**Band gap and formation energy in a set of crystals that contain lithium**

We calculated the band gap and formation energy of 16 crystals that contain lithium with PBEsol in VASP, and the table collects the results. The mean atomic mass needs no calculation beyond the formula itself.

\begin{tabular}{lrrr}
\hline
crystal & band gap (eV) & mean atomic mass (u) & formation energy (eV/atom) \\
\hline
Li2LuYF8 (I-4) & 7.33 & 36 & -3.76 \\
LiSiBO4 (I-4) & 6.46 & 16 & -2.68 \\
Li6PIO5 (F-43m) & 5.23 & 22 & -2.18 \\
NaLi3H4 (Pm-3m) & 3.25 & 6 & -0.33 \\
LiHf2AlO6 (Pmm2) & 2.18 & 49 & -2.96 \\
LiY3Te2S3 (P-62m) & 1.52 & 69 & -1.29 \\
Sr3LiRuO6 (R-3c) & 0.28 & 42 & -2.32 \\
Li4SiGeP4 (Amm2) & 0.00 & 25 & -0.17 \\
LiCd2Ge (F-43m) & 0.00 & 76 & -0.06 \\
Li2PdH2 (I4/mmm) & 0.00 & 24 & -0.46 \\
LiMg7 (Im-3m) & 0.00 & 22 & 0.00 \\
Li2AgSn (F-43m) & 0.00 & 60 & -0.41 \\
LiNbO2 (P3m1) & 0.00 & 33 & -2.26 \\
LiAgB2C2 (P-3m1) & 0.00 & 27 & 0.01 \\
LiVH4 (I4\_1md) & 0.00 & 10 & 0.00 \\
LiCuSn (P6\_3/mmc) & 0.00 & 63 & -0.25 \\
\hline
\end{tabular}

- Crystals with a larger band gap mostly have a lower formation energy.
- For NaLi3H4 and LiNbO2, the band gap is 3.25 eV and 0.00 eV, and the formation energy is −0.33 eV/atom and −2.26 eV/atom. Here the crystal with the larger band gap has the higher formation energy, against the tendency.
- Of the crystals listed, 5 contain oxygen. Their mean formation energy is −2.48 eV/atom, compared with −0.61 eV/atom for the others.
- The highest formation energy belongs to LiAgB2C2, at 0.01 eV/atom. The lowest belongs to Li2LuYF8, at −3.76 eV/atom.